## Results for point defects in crystals that contain silicon: substitution energy, distance to the site's neighbours and change in volume per atom

All values below come from PET-OMAD-S calculations in UPET and give the substitution energy, distance to the site's neighbours and change in volume per atom of 17 point defects in crystals that contain silicon.

```
crystal     crystal structure                      defect  substitution energy (eV)  mean distance to neighbours (Å)  change in volume (%)
Si3GeO8                  P2/m  Hf-doped, cell of 48 atoms                      -3.7                           2.0040                   2.3
Si3Ge2SnC2               P3m1   N-doped, cell of 32 atoms                      -1.0                           1.6788                   2.6
Si2Ge2SnC                  Cm  Ga-doped, cell of 36 atoms                      -0.4                           2.3314                  -1.4
Ti5Si3C              P6_3/mcm   V-doped, cell of 36 atoms                       0.1                           2.5306                  -0.8
Ti5Si3               P6_3/mcm  Nb-doped, cell of 48 atoms                       0.2                           2.6162                   0.4
SiGe3                   P-6m2   P-doped, cell of 32 atoms                       0.3                           2.3886                  -0.6
Si5Ge3                     Cm  Al-doped, cell of 32 atoms                       0.5                           2.4276                   0.5
SiGe                      R3m   B-doped, cell of 30 atoms                       0.5                           2.0835                  -3.1
TiNiSi2                  Pmmm  Nb-doped, cell of 32 atoms                       0.6                           2.6355                   0.8
La3Si2                 P4/mbm  In-doped, cell of 30 atoms                       0.6                           2.6407                   1.6
Si3Ge5                     Cm  In-doped, cell of 32 atoms                       0.7                           2.5575                   1.8
Si5Ge                    P3m1  Al-doped, cell of 36 atoms                       0.8                           2.4167                   0.6
SiB3                     Imma  Sn-doped, cell of 32 atoms                       1.0                           2.1753                   2.5
Si                       Ia-3   C-doped, cell of 64 atoms                       1.0                           1.9669                  -2.1
SiC                       R3m   P-doped, cell of 40 atoms                       1.6                           2.1333                   3.0
Si8GeC7                    Pm  In-doped, cell of 32 atoms                       2.0                           2.1869                   2.9
ZrTi3Si4                   Pm  Mg-doped, cell of 32 atoms                       2.2                           2.6745                   1.0
```

- The distance to the site's neighbours ranges from 1.6788 Å for N-doped Si3Ge2SnC2 to 2.6745 Å for Mg-doped ZrTi3Si4.
- Sorted by distance to the site's neighbours, the crystals show no clear pattern in substitution energy.
- The 4 crystals that contain titanium have a mean distance to the site's neighbours of 2.6142 Å, the rest 2.2301 Å.
- With almost equal distances to the site's neighbours (2.0040 Å and 1.9669 Å), Hf-doped Si3GeO8 and C-doped Si still differ clearly in substitution energy: -3.7 eV against 1.0 eV.

The energies describe neutral defects, with atoms exchanged against the pure elements.